Crystals of space group Cmce: density and volume per atom

Table contents: density and volume per atom of 9 crystals of space group Cmce, from PBEsol calculations performed with Quantum ESPRESSO. The mean atomic mass column is obtained from composition alone, not from the calculations.

```
crystal    density (g/cm³)  mean atomic mass (u)  volume per atom (Å³)
InAg3O2              7.063                 78.40                18.434
Ga                   6.095                 69.72                18.995
La2Ni3               8.214                 90.78                18.352
Ba4Ti3O10            6.093                 50.17                13.673
InCu3O2              6.098                 56.24                15.316
Ca2TaO4              5.890                 46.44                13.094
LaSO                 5.474                 62.32                18.907
Li3InO2              3.613                 27.94                12.841
RuGe2                8.530                 82.11                15.983
```

The data show a general trend of mean atomic mass rising with volume per atom. For Ga and La2Ni3 the trend does not hold: Ga has the larger volume per atom (18.995 Å³, 18.352 Å³ for La2Ni3), and its mean atomic mass of 69.72 u is lower than the 90.78 u of La2Ni3.